Below are the minimum direct gaps of 9 crystals of four elements. They were calculated, not measured. The method was PBE0@PBE, and the program was GPAW. Structures were not relaxed in this step. They had been relaxed beforehand with LDA. The mean atomic mass was taken from the formula. The calculations do not affect it.

```
crystal      structure  mean atomic mass (u)  minimum direct gap (eV)
BeCdTeSe          Pmm2                    82                      2.6
ZnCdTeSe          Pmm2                    96                      2.1
Zn3BeCd4Te8         Pm                   105                      2.7
Y2HfSiO7            Cm                    45                      7.4
AlIn2SbAs2        Imm2                    88                      1.3
ZnCdSn2O6           R3                    51                      3.9
Na3TaSb2O9       P-3m1                    42                      5.0
SrCaSn2O6         Imm2                    46                      4.8
SiGe2SnO8         C2/m                    35                      4.9
```

The largest minimum direct gap in the table belongs to Y2HfSiO7, with 7.4 eV. The smallest belongs to AlIn2SbAs2, with 1.3 eV. Where the mean atomic mass is higher, the minimum direct gap is mostly smaller. Compare Zn3BeCd4Te8 with AlIn2SbAs2. Zn3BeCd4Te8 has the higher mean atomic mass of the two, 105 u against 88 u. Its minimum direct gap is still larger, 2.7 eV against 1.3 eV. This pair is an exception.